This table gives calculated values, not measured ones: the density of states near the Fermi level and work function of 14 films with (100) faces, obtained with r2SCAN in VASP 6.6.1. A relaxation with PBEsol precedes these calculations and supplies the crystal structures.

```
crystal          crystal structure                    film  DOS within 0.2 eV of the Fermi level (states/eV per atom)  work function (eV)
PdPtSi(100)                   C2/m                   9.8 Å                                                       0.31                 4.7
Ta2Nb3WC6(100)                C2/m                  14.1 Å                                                       0.35                 4.0
ZrTiSi2(100)                Pmn2_1                   5.5 Å                                                       0.46                 3.9
NbWSi4(100)                   C2/m                   8.0 Å                                                       0.55                 4.3
TiTaSi2Ge2(100)                 C2                   8.5 Å                                                       0.58                 4.3
HfSi2(100)                    Cmcm                   7.3 Å                                                       0.61                 4.7
TiVSi2Ge2(100)                  C2                   6.2 Å                                                       0.63                 4.3
In2Ni3Au(100)                 I4mm                   7.8 Å                                                       0.68                 4.5
LuOs2Si2(100)               I4/mmm                   6.2 Å                                                       0.69                 4.5
Mo2AsP(100)                 Pmn2_1                   6.5 Å                                                       0.71                 4.4
NbSiAs(100)                 P4/nmm                   3.5 Å                                                       0.74                 4.3
TiPt(100)                     Pmma                  13.7 Å                                                       0.82                 4.1
Nb3V(100)                     Pmma                   4.8 Å                                                       0.84                 3.6
FeNi4(100)                       –  7 Å, Ni at the surface                                                       1.09                 4.7
```

The highest density of states near the Fermi level belongs to FeNi4(100) (1.09 states/eV per atom), the lowest to PdPtSi(100) (0.31 states/eV per atom). Sorting by work function leaves the density of states near the Fermi level without a recognizable pattern.